# Crystals of space group P-6m2 that contain ruthenium: basal-plane Drude plasma energy, lattice parameter a and density

The table lists the basal-plane Drude plasma energy, lattice parameter a and density of 13 crystals of space group P-6m2 that contain ruthenium, calculated with r2SCAN in the unnamed plane-wave code.

| crystal | basal-plane Drude plasma energy (eV) | a (Å) | density (g/cm³) |
|---|---|---|---|
| AlRu5 | 6.895 | 2.732 | 10.9 |
| Ru3Mo | 7.388 | 2.727 | 11.8 |
| VRuGe | 4.619 | 4.164 | 8.9 |
| CuRu5 | 7.521 | 2.691 | 11.8 |
| PtRu5 | 7.896 | 2.717 | 14.0 |
| VRuN2 | 4.874 | 2.784 | 8.1 |
| RhRu5 | 8.196 | 2.705 | 12.4 |
| CuRu3 | 7.343 | 2.686 | 11.5 |
| IrRu5 | 8.361 | 2.709 | 14.2 |
| Ru5Mo | 7.533 | 2.721 | 12.0 |
| TiTaRu2 | 5.877 | 2.924 | 11.7 |
| NbRuN2 | 3.888 | 2.941 | 8.8 |
| NiRu5 | 7.642 | 2.689 | 11.9 |

IrRu5 has the highest basal-plane Drude plasma energy in the table (8.361 eV), and NbRuN2 has the lowest basal-plane Drude plasma energy (3.888 eV). In most cases, the density is higher where the basal-plane Drude plasma energy is higher. AlRu5 runs against this: its basal-plane Drude plasma energy is higher than that of TiTaRu2 (6.895 eV against 5.877 eV), yet its density is lower (10.9 g/cm³ against 11.7 g/cm³).